The values in the following table are distance to the site's neighbours and change in volume per atom for 14 point defects in crystals that contain nitrogen, all computed with PBEsol in the unnamed plane-wave code.

| crystal | crystal structure | defect | mean distance to neighbours (Å) | change in volume (%) |
|---|---|---|---|---|
| Hf3N4 | I-43d | 4.17% Mn | 2.273 | -0.3 |
| Zr2InN | P6_3/mmc | C-doped, cell of 32 atoms | 2.267 | 0.6 |
| Si5GeN8 | I-4 | 10% In | 2.086 | 4.4 |
| Th2SbN2 | I4/mmm | Bi-doped, −2% biaxial strain in the (001) plane, cell of 25 atoms | 3.821 | 0.5 |
| ZrN | rock salt | O-doped, cell of 54 atoms | 2.349 | 0.1 |
| AcN | wurtzite | O-doped, cell of 48 atoms | 2.525 | 0.1 |
| Hf5VC2N4 | Cm | Zr-doped, cell of 36 atoms | 2.260 | 0.2 |
| Ga6P5N | Cm | Zn-doped, cell of 36 atoms | 2.112 | -0.3 |
| ZrHf5CN5 | Cm | O-doped, cell of 48 atoms | 2.341 | -0.2 |
| Zr5HfN6 | P-1 | Sc-doped, cell of 24 atoms | 2.262 | -0.5 |
| InN | wurtzite | 12.5% S | 2.483 | 7.5 |
| Si3N4 | P6_3/m | Mn-doped, cell of 42 atoms | 1.828 | 1.0 |
| ZrHf6C4N3 | R3m | 8.33% B | 2.320 | 0.5 |
| MoN | P6_3/mmc | 6.25% Lu | 2.264 | 1.5 |

Of all entries, Bi-doped Th2SbN2 shows the largest distance to the site's neighbours (3.821 Å) and Mn-doped Si3N4 the smallest (1.828 Å). Knowing the distance to the site's neighbours of a crystal here says little about its change in volume per atom.